Calculated volume per atom and density of crystals that contain rhodium

For 8 crystals that contain rhodium, the volume per atom and density were calculated with PBE using SIESTA 5.4.2. The results are tabulated below. Unlike the other columns, the mean atomic mass came from the formula rather than from the calculations.

| crystal | structure | volume per atom (Å³) | density (g/cm³) | mean atomic mass (u) |
|---|---|---|---|---|
| BaRh2 | cubic Laves | 20.9 | 9.10 | 114 |
| NiCuRh | Imm2 | 12.5 | 9.98 | 75 |
| InRh | CsCl type | 17.2 | 10.48 | 109 |
| CdRh2Pb3 | Fmm2 | 22.2 | 11.73 | 157 |
| RhRu | P2/m | 14.0 | 12.12 | 102 |
| Cu2PtRh | P3m1 | 13.7 | 12.89 | 106 |
| Co2PtRh | P3m1 | 13.2 | 13.06 | 104 |
| AgPtRh3 | R3m | 15.1 | 13.44 | 122 |

Across the table, the volume per atom ranged from 12.5 Å³ for NiCuRh to 22.2 Å³ for CdRh2Pb3. The mean atomic mass mostly rose with the volume per atom across the table. Against this, BaRh2 had a larger volume per atom than AgPtRh3 (20.9 Å³ and 15.1 Å³), while its mean atomic mass was lower (114 u and 122 u). For the 3 entries that contain platinum, the mean volume per atom came to 14.0 Å³. For the others it came to 17.4 Å³.